The data cover 9 crystals of two elements. Their mean nearest-neighbour distance and density were computed in GPAW at the revPBE level. The column with the mean atomic mass comes from the formula alone.

```json
[
  {"crystal": "ZnO (rock salt)", "mean atomic mass (u)": 40.69, "mean nearest-neighbour distance (Å)": 2.179, "density (g/cm³)": 6.5},
  {"crystal": "SiGe (wurtzite)", "mean atomic mass (u)": 50.36, "mean nearest-neighbour distance (Å)": 2.438, "density (g/cm³)": 3.7},
  {"crystal": "Ti2Ni (antifluorite)", "mean atomic mass (u)": 51.48, "mean nearest-neighbour distance (Å)": 2.546, "density (g/cm³)": 5.0},
  {"crystal": "NbSi (Cmmm)", "mean atomic mass (u)": 60.50, "mean nearest-neighbour distance (Å)": 2.608, "density (g/cm³)": 6.3},
  {"crystal": "GaSb (zinc blende)", "mean atomic mass (u)": 95.74, "mean nearest-neighbour distance (Å)": 2.710, "density (g/cm³)": 5.2},
  {"crystal": "VPt3 (Cu3Au type)", "mean atomic mass (u)": 159.05, "mean nearest-neighbour distance (Å)": 2.783, "density (g/cm³)": 17.3},
  {"crystal": "NbW2 (P-3m1)", "mean atomic mass (u)": 153.53, "mean nearest-neighbour distance (Å)": 2.788, "density (g/cm³)": 15.2},
  {"crystal": "CdTe (wurtzite)", "mean atomic mass (u)": 120.00, "mean nearest-neighbour distance (Å)": 2.887, "density (g/cm³)": 5.4},
  {"crystal": "CaCd (CsCl type)", "mean atomic mass (u)": 76.24, "mean nearest-neighbour distance (Å)": 3.377, "density (g/cm³)": 4.3}
]
```

The mean nearest-neighbour distance mostly rises with the mean atomic mass. Crystals with a higher mean atomic mass usually show a larger mean nearest-neighbour distance. Against the trend, the mean nearest-neighbour distance of VPt3 is smaller than that of CaCd, at 2.783 Å against 3.377 Å. This holds although the mean atomic mass of VPt3 is higher, at 159.05 u against 76.24 u. CaCd has the largest mean nearest-neighbour distance, with 3.377 Å. ZnO has the smallest, with 2.179 Å. With revPBE, volumes are usually a little too large. This makes the densities a little too low.